## Table of distance to the site's neighbours and substitution energy for selenium-doped crystals

Using VASP at the PBE level, we calculated the distance to the site's neighbours and substitution energy of 12 selenium-doped crystals. The results are tabulated below.

```
crystal     crystal structure                                                                defect  mean distance to neighbours (Å)  substitution energy (eV)
Cs2TiPS                  Pmmm                                            Se-doped, cell of 25 atoms                             2.80                      -0.8
In2SbAs                  P4mm                                            Se-doped, cell of 32 atoms                             2.42                      -0.3
CuAgAs2Te2             Pmn2_1                                            Se-doped, cell of 24 atoms                             2.59                      -0.2
AgBiS                    Pnma                                            Se-doped, cell of 24 atoms                             2.67                      -0.1
GaInAs2                 P-4m2                                            Se-doped, cell of 32 atoms                             2.70                       0.0
ZnS                    P6_3mc                                            Se-doped, cell of 48 atoms                             2.45                       0.3
Ca2ZrHfS6                  R3                                            Se-doped, cell of 30 atoms                             2.84                       0.3
Mg2PCl                    R3m  Se-doped, +1.2% biaxial strain in the (0001) plane, cell of 28 atoms                             2.62                       0.5
ZrSiS                  P4/nmm                                            Se-doped, cell of 24 atoms                             2.76                       0.5
Hf2IBrN2                    –                                     Se-doped, sheet, cell of 24 atoms                             2.98                       1.9
Si5GeN8                    Pm                                            Se-doped, cell of 28 atoms                             2.22                       6.4
Si3N4                    P31c                                            Se-doped, cell of 28 atoms                             2.29                       6.5
```

At 2.98 Å, the distance to the site's neighbours of Se-doped Hf2IBrN2 is the largest in the set. At the other end, Se-doped Si5GeN8 has a distance to the site's neighbours of 2.22 Å. Sorting by distance to the site's neighbours does not bring the substitution energy into any recognisable order. Only neutral defects are considered, and atoms added or removed are exchanged with the pure elements.